**Formation energy, net spin moment per atom and volume per atom of crystals of space group Fd-3m**

PBE calculations in VASP supplied the formation energy, net spin moment per atom and volume per atom of the 9 crystals of space group Fd-3m in the following table. Only the mean atomic mass is not a computed value. It is given by the formula of each crystal.

```
crystal    mean atomic mass (u)  formation energy (eV/atom)  net moment per atom (μB)  volume per atom (Å³)
Cr4Ni2B                   48.03                       0.079                      0.00                 10.81
Cr4Pd2B                   61.66                       0.203                      0.33                 12.73
Cr4Pt2B                   86.99                       0.028                      0.31                 12.86
Mn6W6B                   111.04                      -0.075                      0.18                 12.91
V3Zn3B                    51.40                      -0.132                      0.00                 13.00
Ta3Mn2FeC                102.94                      -0.335                      0.55                 13.29
Ta3Ni3B                  104.25                      -0.308                      0.00                 13.37
Ta3MnGa2C                107.03                      -0.443                      0.27                 14.11
ZrHf3V2                  121.43                       0.117                      0.00                 19.32
```

The net spin moment per atom and the volume per atom show no evident connection here.